This table covers 6 point defects in crystals that contain zirconium. Listed are change in volume per atom and distance to the site's neighbours, calculated at the MACE-MPA-0 level with MACE.

| crystal | crystal structure | defect | change in volume (%) | mean distance to neighbours (Å) |
|---|---|---|---|---|
| Zr2TiGeO8 | Cm | 12.5% N | -1.66 | 2.127 |
| Zr3C2 | R-3c | 16.7% Hf | -0.70 | 2.291 |
| ZrN | rock salt | 12.5% Nb | -1.40 | 2.294 |
| Zr2Hf5N7 | C2/m | 14.3% O | 0.71 | 2.369 |
| ZrTiSi2 | Pm | 12.5% Ta | 0.11 | 2.716 |
| ZrHfW4 | F-43m | Ta-doped, cell of 24 atoms | 0.27 | 2.728 |

Zr2Hf5N7 with 14.3% O has the largest change in volume per atom, 0.71 %, and Zr2TiGeO8 with 12.5% N the smallest, -1.66 %. Distance to the site's neighbours and change in volume per atom tend to rise together: where distance to the site's neighbours is larger, change in volume per atom is usually larger. ZrN with 12.5% Nb and Zr3C2 with 16.7% Hf run against this tendency. ZrN with 12.5% Nb has the larger distance to the site's neighbours, 2.294 Å against 2.291 Å, yet its change in volume per atom is smaller: -1.40 % against -0.70 %.